Below are 14 crystals of space group P2/m with their mean nearest-neighbour distance and density, as calculated using MACE with MACE-MPA-0+D3(BJ). Unlike the other columns, the mean atomic mass is taken from the formula rather than calculated.

| crystal | mean atomic mass (u) | mean nearest-neighbour distance (Å) | density (g/cm³) |
|---|---|---|---|
| Bi4TeSe2S3 | 121.8 | 2.832 | 7.22 |
| CaBrCl | 51.8 | 2.777 | 2.88 |
| ScAgBr4 | 78.7 | 2.684 | 4.60 |
| ZrHfSe4 | 97.6 | 2.670 | 6.69 |
| CaMgCd2Cl8 | 47.7 | 2.607 | 3.26 |
| ZrSn3S8 | 58.7 | 2.567 | 4.39 |
| ZrHf2TiS8 | 62.7 | 2.495 | 4.92 |
| Mo2Se3S | 76.8 | 2.471 | 6.50 |
| HfTiS4 | 59.1 | 2.454 | 4.85 |
| Mo2SeS3 | 61.2 | 2.427 | 5.54 |
| Al4Se3S3 | 44.1 | 2.400 | 3.72 |
| AgBiH4O4 | 38.5 | 1.262 | 5.74 |
| AgSbH4O4 | 29.8 | 1.253 | 4.67 |
| AgAsH4O4 | 25.1 | 1.237 | 4.08 |

Of all entries, Bi4TeSe2S3 has the largest mean nearest-neighbour distance at 2.832 Å, while AgAsH4O4 has the smallest at 1.237 Å. As a general tendency, a larger mean nearest-neighbour distance goes with a higher mean atomic mass in this table. Against the tendency, CaBrCl shows a larger mean nearest-neighbour distance than Mo2Se3S (2.777 Å vs. 2.471 Å), while its mean atomic mass is lower (51.8 u vs. 76.8 u). Likewise, CaMgCd2Cl8 shows a larger mean nearest-neighbour distance than Mo2SeS3 (2.607 Å vs. 2.427 Å), while its mean atomic mass is lower (47.7 u vs. 61.2 u). For Bi4TeSe2S3 and CaBrCl, mean nearest-neighbour distance is almost identical at 2.832 Å and 2.777 Å, whereas mean atomic mass differs clearly, at 121.8 u and 51.8 u.